# Calculated change in volume per atom and density of states near the Fermi level of point defects in crystals that contain platinum

The table lists the change in volume per atom and density of states near the Fermi level of 8 point defects in crystals that contain platinum, as calculated with PBEsol in Quantum ESPRESSO.

\begin{tabular}{lrrrr}
\hline
crystal & crystal structure & defect & change in volume (\%) & DOS within 0.4 eV of the Fermi level (states/eV per atom) \\
\hline
Co2Pt & CdI2 type & 25\% Cu & -2.9 & 0.942 \\
PtSn2 & fluorite & Ga-doped, cell of 24 atoms & -1.5 & 0.317 \\
Ga2Pt & antifluorite & Zn-doped, cell of 24 atoms & -0.3 & 0.420 \\
Al3Pt2 & P-3m1 & Ga-doped, cell of 30 atoms & 0.1 & 0.190 \\
VPt3 & Cu3Au type & 12.5\% Ti & 0.4 & 0.982 \\
Ti3Pt & Pm-3n & Mg-doped, cell of 32 atoms & 0.5 & 1.144 \\
NiPtSi2 & P4mm & 12.5\% Pb & 4.0 & 0.401 \\
PtSi & Pnma & 25\% Sb & 9.8 & 0.308 \\
\hline
\end{tabular}

Values of change in volume per atom extend from -2.9 %, calculated for Co2Pt with 25% Cu, up to 9.8 %, calculated for PtSi with 25% Sb. No clear relation between the change in volume per atom and the density of states near the Fermi level is apparent in this table.